**Calculated band gaps for crystals that contain magnesium**

The table lists the band gaps of 15 crystals that contain magnesium, calculated with r2SCAN in VASP. The mean atomic mass in the table is not a calculated result but follows directly from the formula.

```
crystal	structure	band gap (eV)	mean atomic mass (u)
Mg3ZnTe4	I4/mmm	0.0	81.1
Mg2Si	antifluorite	0.5	25.6
MgO	Pm	4.1	20.2
Mg3CdTe4	Cmmm	0.0	87.0
K3Mg4SiF12	P1	2.5	23.5
MgBe3S4	P-43m	3.7	22.4
MgSe	CsCl type	0.0	51.6
SrMg2O3	I4/mmm	3.2	30.7
Mg2C3	C2/m	1.9	16.9
MgO	I4/mmm	5.7	20.2
MgZn7O8	P3m1	1.5	38.1
MgH2	P4_2/mnm	4.6	8.8
MgH2	rutile	4.5	8.8
MgTl	CsCl type	0.0	114.3
MgZnTe2	P-4m2	2.1	86.2
```

Grouping the crystals shows that the 3 which contain tellurium reach a mean band gap of 0.7 eV, against 2.7 eV for the others. The band gap and the mean atomic mass tend to move in opposite directions: a larger band gap usually goes with a lower mean atomic mass. MgBe3S4 goes against this tendency: its band gap is larger than that of Mg2C3 (3.7 eV against 1.9 eV), yet its mean atomic mass is higher (22.4 u against 16.9 u). The comparison of MgZnTe2 and Mg2Si gives one more exception. For MgZnTe2, the band gap is 2.1 eV and the mean atomic mass is 86.2 u, while for Mg2Si they are 0.5 eV and 25.6 u, so here the larger band gap comes with a mean atomic mass that is higher.